### Results for crystals that contain gallium: minimum direct gaps

The following 7 crystals that contain gallium were calculated with HSE06 in PySCF 2.15.1, and the table gives their minimum direct gaps. Structures were taken from a prior relaxation with r2SCAN+D3(BJ). The column of mean atomic mass is included for reference and is determined by composition alone.

| crystal | minimum direct gap (eV) | mean atomic mass (u) |
|---|---|---|
| GaIn3Te4 | 0.714 | 115.6 |
| Ga3InTe4 | 1.007 | 104.3 |
| GaIn3Se4 | 0.969 | 91.3 |
| GaIn3Se3S | 1.164 | 85.4 |
| Ga3InSe4 | 1.351 | 80.0 |
| GaIn3S4 | 1.579 | 67.8 |
| Ga3InS4 | 2.112 | 56.5 |

At the upper end of the minimum direct gap range is Ga3InS4 with 2.112 eV. At the lower end is GaIn3Te4 with 0.714 eV. A larger minimum direct gap mostly goes with a lower mean atomic mass in this set. Ga3InTe4 and GaIn3Se4 do not follow this tendency. Ga3InTe4 has the larger minimum direct gap (1.007 eV against 0.969 eV), but its mean atomic mass (104.3 u) is higher than that of GaIn3Se4 (91.3 u). Splitting the table by whether the crystals contain sulfur gives mean minimum direct gaps of 1.618 eV for those 3 crystals and 1.010 eV for the others. The minimum direct gap decreases steadily along the series Ga3InS4 2.112 eV, Ga3InSe4 1.351 eV, Ga3InTe4 1.007 eV.